This table collects optB88-vdW results for the maximum zone-centre phonon frequency without LO shift, minimum direct gap, mean nearest-neighbour distance and minimum optical phonon frequency of 9 crystals that contain selenium. I performed the calculations with CP2K.

| crystal | max. phonon at Γ, no LO shift (cm⁻¹) | minimum direct gap (eV) | mean nearest-neighbour distance (Å) | min. optical phonon at Γ (cm⁻¹) |
|---|---|---|---|---|
| AlSe (C2/m) | 454.62 | 2.345 | 2.482 | 112 |
| SiSe2 (CdI2 type) | 450.47 | 1.113 | 2.506 | 125 |
| InSe (C2/m) | 203.93 | 1.037 | 2.730 | 54 |
| W3Te5Se (Cm) | 247.08 | 0.887 | 2.681 | 42 |
| KInSe2 (P-4m2) | 213.59 | 0.713 | 2.782 | 39 |
| W2Te3Se (P3m1) | 260.11 | 0.694 | 2.705 | 19 |
| SnSeS (P-3m1) | 304.41 | 0.675 | 2.691 | 28 |
| Zr3HfSe8 (P-3m1) | 248.92 | 0.505 | 2.693 | 57 |
| GeSn2Te2Se (P-3m1) | 148.19 | 0.250 | 3.079 | -67 |

AlSe shows the highest maximum zone-centre phonon frequency without LO shift in the table, 454.62 cm⁻¹, while GeSn2Te2Se shows the lowest, 148.19 cm⁻¹. In general, the maximum zone-centre phonon frequency without LO shift is lower where the mean nearest-neighbour distance is larger, although the trend is not strict. An exception is found for W2Te3Se and W3Te5Se: the mean nearest-neighbour distance of W2Te3Se is larger (2.705 Å against 2.681 Å), yet its maximum zone-centre phonon frequency without LO shift is higher (260.11 cm⁻¹ against 247.08 cm⁻¹). The 3 crystals that contain tellurium have a mean maximum zone-centre phonon frequency without LO shift of 218.46 cm⁻¹, against 312.66 cm⁻¹ for the rest. Following common practice, I give imaginary phonon frequencies in the table as negative values, and each of them marks the structure as unstable in this form.